# Distance to the site's neighbours, substitution energy, density of states near the Fermi level and change in volume per atom for a set of germanium-doped crystals

The following table covers 16 germanium-doped crystals. The distance to the site's neighbours, substitution energy, density of states near the Fermi level and change in volume per atom given there were calculated in the unnamed code with r2SCAN.

```
crystal    crystal structure                      defect  mean distance to neighbours (Å)  substitution energy (eV)  DOS within 0.4 eV of the Fermi level (states/eV per atom)  change in volume (%)
GaInSbAs                 R3m  Ge-doped, cell of 28 atoms                           2.5402                     0.507                                                      0.131                  -2.0
Ti2SbP              P6_3/mmc  Ge-doped, cell of 32 atoms                           2.7146                     0.478                                                      0.493                  -1.1
ScPd6Sb               P4/mmm  Ge-doped, cell of 32 atoms                           2.7892                     0.250                                                      0.398                  -1.0
Nb3In                  Pm-3n  Ge-doped, cell of 32 atoms                           2.8694                    -1.107                                                      1.194                  -1.0
Fe                       fcc  Ge-doped, cell of 27 atoms                           2.5713                    -0.446                                                      0.818                  -0.6
Li5Al4                  C2/m  Ge-doped, cell of 72 atoms                           2.9277                    -0.376                                                      0.141                  -0.3
Ga2SbAs                  R3m  Ge-doped, cell of 28 atoms                           2.4558                     0.965                                                      0.127                  -0.2
TiAl10Mo                 R-3  Ge-doped, cell of 48 atoms                           2.8129                     0.398                                                      0.354                   0.0
AlGa8Ni6                 R-3  Ge-doped, cell of 30 atoms                           2.3909                     0.472                                                      0.262                   0.0
Al4CuPt                 R-3m  Ge-doped, cell of 24 atoms                           2.5192                     0.686                                                      0.320                   0.0
Nb3Si                  Pm-3n  Ge-doped, cell of 32 atoms                           2.8796                     0.288                                                      1.019                   0.4
CoNiSi4               P4/nmm  Ge-doped, cell of 48 atoms                           2.5568                     0.744                                                      0.177                   0.5
Co4NiSi10               R-3m  Ge-doped, cell of 45 atoms                           2.3435                     0.688                                                      0.257                   0.5
AlAs               NiAs type  Ge-doped, cell of 48 atoms                           2.6698                     1.363                                                      0.198                   0.5
Co3NiSi8                Pmmm  Ge-doped, cell of 24 atoms                           2.3483                     0.788                                                      0.243                   0.9
TaC                rock salt  Ge-doped, cell of 54 atoms                           2.4400                     4.391                                                      0.301                   2.1
```

In the table, Ge-doped Li5Al4 has the largest distance to the site's neighbours and Ge-doped Co4NiSi10 the smallest distance to the site's neighbours, with values of 2.9277 Å and 2.3435 Å respectively. Crystals with a higher substitution energy tend, on the whole, to have a smaller distance to the site's neighbours. An exception can be seen in Ge-doped AlAs, whose substitution energy (1.363 eV) is higher than that of Ge-doped AlGa8Ni6 (0.472 eV), while its distance to the site's neighbours (2.6698 Å) is larger than that of Ge-doped AlGa8Ni6 (2.3909 Å). Of the crystals in the table, 4 contain nickel. Their mean distance to the site's neighbours is 2.4099 Å, while that of the others is 2.6825 Å.